Values of Debye temperature, volume per atom, estimated Vickers hardness and longitudinal speed of sound for 9 crystals that contain boron follow. They were calculated with SevenNet-l3i5 in SevenNet.

| crystal | elastic Debye temperature (K) | volume per atom (Å³) | estimated Vickers hardness (GPa) | longitudinal speed of sound (km/s) |
|---|---|---|---|---|
| Al2GaBAs4 (Cm) | 320 | 21.091 | 4.57 | 4.97 |
| Al6GaBP8 (F-43m) | 525 | 19.229 | 7.16 | 7.73 |
| GaB2SbP2 (P3m1) | 447 | 16.408 | 8.30 | 5.90 |
| AlB2As3 (P3m1) | 381 | 16.396 | 5.95 | 5.15 |
| GaB2As3 (P3m1) | 361 | 16.246 | 6.15 | 5.02 |
| B5As4P (R3m) | 512 | 13.559 | 9.61 | 6.75 |
| Al2GaB3N6 (P3m1) | 678 | 8.461 | 10.06 | 8.91 |
| AlB2N3 (Imm2) | 1187 | 7.373 | 25.12 | 12.04 |
| B6PN5 (Cm) | 1326 | 6.679 | 29.72 | 12.88 |

The highest Debye temperature belongs to B6PN5, at 1326 K. The lowest Debye temperature belongs to Al2GaBAs4, at 320 K. Ranking the crystals by longitudinal speed of sound or by Debye temperature gives the same order throughout.